For 9 crystals that contain sulfur I computed the bulk modulus, Poisson's ratio and transverse speed of sound with LDA. The calculations were carried out in GPAW 26.7.0, and the table summarizes the results. The mean atomic mass is given for reference and comes from the chemical formula, not from any calculation.

```
crystal  structure  bulk modulus (GPa)  mean atomic mass (u)  Poisson's ratio  transverse speed of sound (km/s)
Y4AsPS3      P-6m2                  76                    62           0.3038                               2.8
CdHgS2       P-4m2                  68                    94           0.3824                               1.6
NaYS2         R-3m                  54                    44           0.2345                               3.2
LiAgS         Cmcm                  27                    49           0.3327                               1.4
AgAuS         Cmcm                  52                   112           0.3781                               1.2
Be2CdS3      I-4m2                  89                    38           0.2965                               3.3
MgS       wurtzite                  62                    28           0.3658                               2.9
Mg3PbS4      Pm-3m                  75                    51           0.2484                               3.2
Mg2SnS3      P-3m1                  77                    44           0.2678                               3.3
```

The bulk modulus ranges from 27 GPa for LiAgS to 89 GPa for Be2CdS3. The transverse speed of sound and the bulk modulus broadly go together in this table. A higher transverse speed of sound usually comes with a higher bulk modulus. The trend breaks down for NaYS2 relative to Y4AsPS3. Its transverse speed of sound is higher, at 3.2 km/s against 2.8 km/s, but its bulk modulus is lower, at 54 GPa against 76 GPa.